The effective electron mass and minimum direct gap of crystals that contain oxygen

For 11 crystals that contain oxygen I calculated the effective electron mass and minimum direct gap with PBE, using SIESTA, and the following table sets out the results. I should add that the structures themselves were relaxed earlier with PBEsol, not with the method used for these values. The mean atomic mass in the table is not a result of the calculations. It follows directly from the formula.

```json
[
  {"crystal": "SiCO4", "structure": "C222_1", "electron mass (mₑ)": 0.638, "mean atomic mass (u)": 17, "minimum direct gap (eV)": 6.5},
  {"crystal": "ScAlSi2O7", "structure": "C2", "electron mass (mₑ)": 1.957, "mean atomic mass (u)": 22, "minimum direct gap (eV)": 4.7},
  {"crystal": "Sc2SO2", "structure": "P6_3/mmc", "electron mass (mₑ)": 0.800, "mean atomic mass (u)": 31, "minimum direct gap (eV)": 2.8},
  {"crystal": "LaYAl2O6", "structure": "R32", "electron mass (mₑ)": 1.264, "mean atomic mass (u)": 38, "minimum direct gap (eV)": 4.6},
  {"crystal": "ZrGeO4", "structure": "Cmmm", "electron mass (mₑ)": 0.366, "mean atomic mass (u)": 38, "minimum direct gap (eV)": 1.3},
  {"crystal": "ScTa2AlO8", "structure": "P2", "electron mass (mₑ)": 1.844, "mean atomic mass (u)": 47, "minimum direct gap (eV)": 3.8},
  {"crystal": "Lu2ScAlO6", "structure": "I4/m", "electron mass (mₑ)": 0.913, "mean atomic mass (u)": 52, "minimum direct gap (eV)": 3.6},
  {"crystal": "LaSc2BiO6", "structure": "P-3m1", "electron mass (mₑ)": 0.530, "mean atomic mass (u)": 53, "minimum direct gap (eV)": 2.2},
  {"crystal": "CdSnO3", "structure": "R32", "electron mass (mₑ)": 0.150, "mean atomic mass (u)": 56, "minimum direct gap (eV)": 0.6},
  {"crystal": "Zr2SnPbO6", "structure": "R3m", "electron mass (mₑ)": 0.389, "mean atomic mass (u)": 60, "minimum direct gap (eV)": 2.6},
  {"crystal": "Hf3SnO8", "structure": "Pmm2", "electron mass (mₑ)": 0.455, "mean atomic mass (u)": 65, "minimum direct gap (eV)": 2.8}
]
```

As a rough rule, the larger the minimum direct gap, the larger the effective electron mass, with some exceptions. Not every pair fits. For SiCO4 and ScTa2AlO8 the minimum direct gap is 6.5 eV and 3.8 eV, the effective electron mass 0.638 mₑ and 1.844 mₑ, so SiCO4 has the smaller effective electron mass in spite of its larger minimum direct gap. Splitting the table into the 3 crystals that contain tin and the rest, I find mean values of minimum direct gap of 2.0 eV and 3.7 eV. Of the crystals in the table, SiCO4 has the largest minimum direct gap (6.5 eV) and CdSnO3 the smallest (0.6 eV).